Here we gather the calculated mean nearest-neighbour distance, maximum zone-centre phonon frequency without LO shift, formation energy and Young's modulus of 12 crystals of space group Pm. Every value was obtained with PBEsol using VASP.

```
crystal     mean nearest-neighbour distance (Å)  max. phonon at Γ, no LO shift (cm⁻¹)  formation energy (eV/atom)  Young's modulus (GPa)
ZnSnSe2                                   2.529                                210.17                      -0.419                     33
BiSbTe2S                                  2.826                                228.07                      -0.183                     44
Mg2ZnCdTe4                                2.712                                274.17                      -0.589                     39
MgZn2CdSe4                                2.481                                295.72                      -0.761                     54
MgZnCd2S4                                 2.407                                335.49                      -0.850                     54
Ga4Sb2AsP                                 2.451                                339.71                      -0.204                     94
MgZn2CdS4                                 2.361                                365.63                      -0.901                     64
Al2In2SbP3                                2.473                                373.01                      -0.218                     81
Mg2ZnCdO4                                 1.990                                583.17                      -1.964                     96
Al5GaN6                                   1.896                                779.93                      -1.350                    294
Hf5GeN8                                   1.992                                881.92                      -1.373                    121
B4PN3                                     1.623                               1077.47                      -0.678                    602
```

- B4PN3 stands out with a Young's modulus of 602 GPa, the highest in the table, while the Young's modulus of ZnSnSe2, at 33 GPa, is the lowest.
- A general trend links the two properties, in that a higher maximum zone-centre phonon frequency without LO shift usually comes with a higher Young's modulus.
- Compare Mg2ZnCdTe4 with BiSbTe2S: Mg2ZnCdTe4 has the higher maximum zone-centre phonon frequency without LO shift, 274.17 cm⁻¹ against 228.07 cm⁻¹, while its Young's modulus of 39 GPa is lower than the 44 GPa of BiSbTe2S.
- A mean Young's modulus of 339 GPa is found for the 3 crystals that contain nitrogen, against 62 GPa for all the rest.